We calculate the volume per atom and formation energy of 12 crystals that contain silver with SevenNet-l3i5, using SevenNet, and collect the results in the table below. The mean atomic mass is not a calculated result. It follows directly from the formula.

| crystal | structure | mean atomic mass (u) | volume per atom (Å³) | formation energy (eV/atom) |
|---|---|---|---|---|
| K2AgAs | Cmcm | 65.25 | 30.90 | -0.43 |
| SrAg2Ge2 | I4/mmm | 89.72 | 22.24 | -0.35 |
| Hf2Ag | I4/mmm | 154.95 | 20.80 | -0.12 |
| AgPd2Sn2 | P3m1 | 111.63 | 20.09 | -0.37 |
| LiAl2Ag2 | P4/nmm | 55.33 | 19.35 | -0.06 |
| MgAg | CsCl type | 66.09 | 18.56 | -0.24 |
| GaAg2 | P-62m | 95.15 | 17.46 | -0.05 |
| NiAg2Sn | Pmn2_1 | 98.29 | 17.13 | 0.01 |
| AgSnF6 | P-1 | 42.57 | 16.36 | -2.00 |
| AlCo2Ag2As | P3m1 | 72.58 | 15.56 | -0.05 |
| NiCu4Ag | Pm | 70.12 | 12.76 | 0.08 |
| Co2NiAg | I4/mmm | 71.11 | 12.67 | 0.31 |

Now compare volume per atom and formation energy. Crystals with a larger volume per atom mostly have a lower formation energy. This is a tendency, not a strict rule. Here is a case that breaks the rule. Hf2Ag has a volume per atom of 20.80 Å³, AgSnF6 one of 16.36 Å³. So the volume per atom is larger for Hf2Ag. Its formation energy is -0.12 eV/atom, though, and that is higher than -2.00 eV/atom for AgSnF6.